# Table of lattice parameter a and density of states near the Fermi level for crystals of space group R32

The table below contains 12 crystals of space group R32, together with their lattice parameter a and density of states near the Fermi level as calculated in CP2K with PBE. The mean atomic mass follows from the chemical formula alone and is not a result of the calculations.

| crystal | a (Å) | mean atomic mass (u) | DOS within 0.2 eV of the Fermi level (states/eV per atom) |
|---|---|---|---|
| V3CN2 | 4.804 | 32.1 | 0.665 |
| Si5Sn | 6.082 | 43.2 | 0.393 |
| Sc2NbPbO6 | 5.716 | 48.6 | 0.563 |
| Nb3CN2 | 5.182 | 53.1 | 0.449 |
| Cr3Mo3Si2 | 6.694 | 62.5 | 0.660 |
| Cr3Mo3Ge2 | 6.798 | 73.6 | 0.713 |
| Nb3Al2Mo3 | 7.216 | 77.6 | 0.987 |
| Cr3Mo3Sn2 | 7.089 | 85.2 | 0.862 |
| Ta3CN2 | 5.150 | 97.1 | 0.455 |
| IrRu5 | 4.724 | 116.3 | 0.863 |
| PtRu5 | 4.739 | 116.7 | 0.893 |
| Ta3Nb3Ge2 | 7.311 | 120.9 | 1.230 |

On the whole, a higher mean atomic mass goes together with a higher density of states near the Fermi level in this table. One exception concerns Nb3CN2 and V3CN2. The mean atomic mass is higher for Nb3CN2 (53.1 u) than for V3CN2 (32.1 u), while the density of states near the Fermi level of Nb3CN2, at 0.449 states/eV per atom, is lower than that of V3CN2, at 0.665 states/eV per atom.

The 3 crystals that contain carbon have a mean density of states near the Fermi level of 0.523 states/eV per atom, while the others have a mean of 0.796 states/eV per atom. For Cr3Mo3Si2 0.660 states/eV per atom, Cr3Mo3Ge2 0.713 states/eV per atom, Cr3Mo3Sn2 0.862 states/eV per atom, where one element is replaced by the next one down its group, the density of states near the Fermi level increases at each step.